Each of the 16 point defects in crystals that contain selenium below is given with its maximum gap near the Fermi level and defect formation energy. These were calculated with PBEsol in Quantum ESPRESSO.

| crystal | crystal structure | defect | max. gap near the Fermi level (eV) | defect formation energy (eV) |
|---|---|---|---|---|
| Zn3TeSeS | P3m1 | S-on-Se antisite, cell of 24 atoms | 0.281 | -0.22 |
| InSbTe2Se | – | Te-on-Se antisite, sheet, cell of 35 atoms | 0.424 | 0.41 |
| CdHgTeSe | P3m1 | Te vacancy, cell of 35 atoms | 0.407 | 1.42 |
| Na4Ag4Te2SeS | I4mm | Te vacancy, cell of 23 atoms | 0.525 | 1.90 |
| ZnCd4Te4Se | R3m | Te vacancy (site 3 of 4), cell of 29 atoms | 0.609 | 2.49 |
| RbMg2AsSe | I-4m2 | As vacancy, −1% biaxial strain in the (001) plane, cell of 24 atoms | 0.400 | 2.56 |
| BeCdSeS | Pmm2 | S vacancy, cell of 31 atoms | 1.873 | 2.61 |
| Cd4Te2SeS | R3m | Cd vacancy (next to 1 S and 3 Se), cell of 31 atoms | 0.456 | 2.91 |
| BaCu2Se2 | I4/mmm | Cu-on-Se antisite, cell of 25 atoms | 0.839 | 3.10 |
| Bi2SeO2 | I4/mmm | O vacancy, cell of 24 atoms | 0.570 | 3.23 |
| BeSe | zinc blende | Se vacancy, cell of 53 atoms | 1.973 | 3.25 |
| Cd2SeS | R3m | Cd vacancy (next to 1 S and 3 Se), cell of 27 atoms | 0.753 | 3.32 |
| Zn2CdSeS2 | P3m1 | Se vacancy, cell of 23 atoms | 1.231 | 3.53 |
| Zn2SeS | R3m | Zn vacancy (next to 3 S and 1 Se), cell of 27 atoms | 1.700 | 3.60 |
| Zn6Cd2SeS7 | P3m1 | Zn vacancy (site 3 of 6), cell of 47 atoms | 1.188 | 3.98 |
| Mg5ZnCdSe7 | Imm2 | Mg vacancy (site 3 of 5), cell of 27 atoms | 0.729 | 4.12 |

The Se vacancy in BeSe has the largest maximum gap near the Fermi level in the table, 1.973 eV. The S-on-Se antisite in Zn3TeSeS has the smallest maximum gap near the Fermi level, 0.281 eV. In general, the higher the defect formation energy, the larger the maximum gap near the Fermi level. One exception is the Mg vacancy in Mg5ZnCdSe7 against the S vacancy in BeCdSeS. The Mg vacancy in Mg5ZnCdSe7 has the higher defect formation energy (4.12 eV against 2.61 eV), but its maximum gap near the Fermi level is smaller: 0.729 eV against 1.873 eV. The Zn vacancy in Zn6Cd2SeS7 against the Se vacancy in BeSe is a further exception. For the Zn vacancy in Zn6Cd2SeS7 the defect formation energy is 3.98 eV, for the Se vacancy in BeSe it is 3.25 eV, so the Zn vacancy in Zn6Cd2SeS7 has the higher defect formation energy. The maximum gap near the Fermi level of the Zn vacancy in Zn6Cd2SeS7 is 1.188 eV, which is smaller than 1.973 eV. Averaged over the 6 crystals that contain tellurium, the maximum gap near the Fermi level is 0.450 eV. For the others it is 1.126 eV. The defects are neutral. Their energies are for atoms exchanged with the pure elements.